**Data for elemental crystals: density of states near the Fermi level and mean nearest-neighbour distance**

Listed below are the density of states near the Fermi level and mean nearest-neighbour distance of 12 elemental crystals. All values were obtained from calculations with r2SCAN in VASP.

| crystal | DOS within 0.2 eV of the Fermi level (states/eV per atom) | mean nearest-neighbour distance (Å) |
|---|---|---|
| Bi (R-3m) | 0.07 | 3.0723 |
| Au (I4/mmm) | 0.27 | 2.8698 |
| In (fcc) | 0.43 | 3.3424 |
| Sn (I-43d) | 0.56 | 3.2373 |
| Ru (Fmm2) | 0.76 | 2.5890 |
| Nb (P6/mmm) | 0.94 | 2.6595 |
| Sn (diamond) | 0.03 | 2.8428 |
| Sn (bcc) | 0.56 | 3.2700 |
| Sn (R-3) | 0.14 | 2.8681 |
| Mo (Cccm) | 1.03 | 2.6748 |
| Be (P4_2/mnm) | 0.08 | 2.1566 |
| Zr (Ibam) | 1.01 | 3.0225 |

Mo is found to have the highest density of states near the Fermi level in the table (1.03 states/eV per atom), while Sn (diamond) has the lowest (0.03 states/eV per atom). The values of the density of states near the Fermi level and of the mean nearest-neighbour distance show no evident relation to each other in this table.